The data set covers 6 aluminium vacancies in crystals that contain nitrogen. Their defect formation energy and gap between filled and empty levels are computed values, from r2SCAN calculations run in GPAW.

```
crystal	crystal structure	defect	defect formation energy (eV)	gap between filled and empty levels (eV)
Al5InN6	R3	Al vacancy (site 1 of 3), cell of 23 atoms	9.15	0.099
Al6P5N	P31m	Al vacancy (site 3 of 3), cell of 35 atoms	4.99	0.000
Al6PN5	Cm	Al vacancy (site 1 of 6), cell of 35 atoms	1.94	0.746
AlBN2	R3m	Al vacancy, cell of 27 atoms	7.52	1.297
ScAl5N6	R3	Al vacancy (site 2 of 3), cell of 23 atoms	9.26	0.000
Y3AlN4	P-43m	Al vacancy, cell of 31 atoms	6.95	0.000
```

There is no discernible trend connecting gap between filled and empty levels with defect formation energy in this set. All defects are neutral, and their energies refer to atoms exchanged with the pure elements.